## Calculated elastic constant C11 and maximum zone-centre phonon frequency without LO shift for crystals of space group P3m1

I calculated the elastic constant C11 and maximum zone-centre phonon frequency without LO shift of 6 crystals of space group P3m1 with SevenNet-0, using SevenNet, and the values are collected in the table below.

```
crystal  C11 (GPa)  max. phonon at Γ, no LO shift (cm⁻¹)
Ge7Pb        47.80                                   207
SiGe        111.21                                   368
MnFe2Co     284.89                                   370
Al6AsP5     128.27                                   413
NbW2CN2     469.48                                   954
YAl4BN6     138.93                                  1153
```

Where the maximum zone-centre phonon frequency without LO shift is higher, the elastic constant C11 is mostly higher as well. I'd point out Al6AsP5 and MnFe2Co as a counterexample. Al6AsP5 has a maximum zone-centre phonon frequency without LO shift of 413 cm⁻¹ and MnFe2Co one of 370 cm⁻¹, while their elastic constants C11 are 128.27 GPa and 284.89 GPa, so the elastic constant C11 of Al6AsP5 is lower. The maximum zone-centre phonon frequency without LO shift ranges from 207 cm⁻¹ for Ge7Pb up to 1153 cm⁻¹ for YAl4BN6.